This table gives calculated values of the work function, mean nearest-neighbour distance and surface energy for 8 films with (100) faces. The calculations were carried out with r2SCAN in the unnamed plane-wave code.

```
crystal         crystal structure   film  work function (eV)  mean nearest-neighbour distance (Å)  surface energy (J/m²)
Ba2IrO4(100)               I4/mmm  4.0 Å                 2.6                                 2.16                    0.9
NiRuSi2(100)               Pmn2_1  4.5 Å                 4.7                                 2.30                    2.2
LaCoSi(100)                P4/nmm  8.0 Å                 2.9                                 2.45                    1.3
TiNiGe2(100)               Pmn2_1  9.7 Å                 4.4                                 2.46                    1.2
HfTiSi3Ge(100)                 C2  4.3 Å                 4.3                                 2.49                    1.4
Y2Ni2Ge(100)                 Immm  6.1 Å                 3.4                                 2.55                    1.5
MgPd2Pt5(100)              I4/mmm  9.7 Å                 5.2                                 2.72                    2.0
Li2Mg(100)                   Cmcm  4.9 Å                 2.7                                 3.02                    0.5
```

In general, the work function is larger where the surface energy is higher, with some exceptions. Not every pair follows this rule. With 1.5 J/m² against 1.2 J/m², Y2Ni2Ge(100) has a higher surface energy than TiNiGe2(100), but its work function is smaller: 3.4 eV compared with 4.4 eV. Among the crystals in the table, NiRuSi2(100) has the highest surface energy, at 2.2 J/m², and Li2Mg(100) the lowest, at 0.5 J/m².